## Overview of films with (001) faces with calculated mean nearest-neighbour distance and ionisation energy

This table gives calculated values, not measured ones: the mean nearest-neighbour distance and ionisation energy of 6 films with (001) faces, obtained with PBEsol+D3(BJ) in SIESTA.

| crystal | crystal structure | film | mean nearest-neighbour distance (Å) | ionisation energy (eV) |
|---|---|---|---|---|
| KSbF6(001) | Fm-3m | 4.5 Å | 2.01 | 9.1 |
| Mg4ZnO5(001) | Immm | 14.8 Å | 2.06 | 4.3 |
| ZnO(001) | rock salt | 10.7 Å | 2.11 | 4.8 |
| RbAgF2(001) | – | 11 Å, Ag at the surface | 2.48 | 6.3 |
| RbKF2(001) | – | 11 Å, K at the surface | 2.66 | 5.8 |
| RbF(001) | rock salt | 11.2 Å | 2.73 | 5.4 |

Sorting by ionisation energy leaves the mean nearest-neighbour distance without a recognizable pattern. The largest mean nearest-neighbour distance belongs to RbF(001) (2.73 Å), the smallest to KSbF6(001) (2.01 Å).